Calculations with HSE06 in the unnamed code give the Fermi velocity, formation energy and density of states near the Fermi level of the 15 crystals of space group P4/mmm listed in the table below.

| crystal | mean Fermi velocity (×10⁵ m/s) | formation energy (eV/atom) | DOS within 0.2 eV of the Fermi level (states/eV per atom) |
|---|---|---|---|
| TiAlPt2 | 5.460 | −1.10 | 0.3 |
| In2Rh | 9.074 | −0.50 | 0.4 |
| TiAl | 5.437 | −0.45 | 0.6 |
| NbNi2Rh | 4.125 | −0.39 | 0.2 |
| Ti2NiMo | 4.017 | −0.24 | 0.7 |
| InCu2Au | 13.184 | −0.12 | 0.2 |
| Ti3In | 3.919 | −0.10 | 0.7 |
| NbVMo2 | 7.212 | −0.09 | 0.6 |
| NbAu3 | 7.340 | −0.09 | 0.5 |
| V3W | 5.140 | −0.04 | 1.1 |
| Ti2CuW | 4.290 | 0.00 | 0.7 |
| NbRuMo2 | 4.578 | 0.05 | 0.8 |
| NbV3 | 4.448 | 0.08 | 1.4 |
| Ru2WMo | 6.685 | 0.09 | 0.8 |
| VCu3 | 4.955 | 0.11 | 0.6 |

The highest formation energy in the table belongs to VCu3 (0.11 eV/atom), the lowest to TiAlPt2 (−1.10 eV/atom). As a broad tendency, the crystals with the higher density of states near the Fermi level are also those with the higher formation energy, but the tendency admits exceptions. One departure from the rule is found in V3W, whose density of states near the Fermi level of 1.1 states/eV per atom is higher than the 0.6 states/eV per atom of VCu3, while its formation energy of −0.04 eV/atom is lower than the 0.11 eV/atom of VCu3. Among the 5 crystals that contain titanium, the mean formation energy is −0.38 eV/atom. The remaining crystals have a mean of −0.09 eV/atom.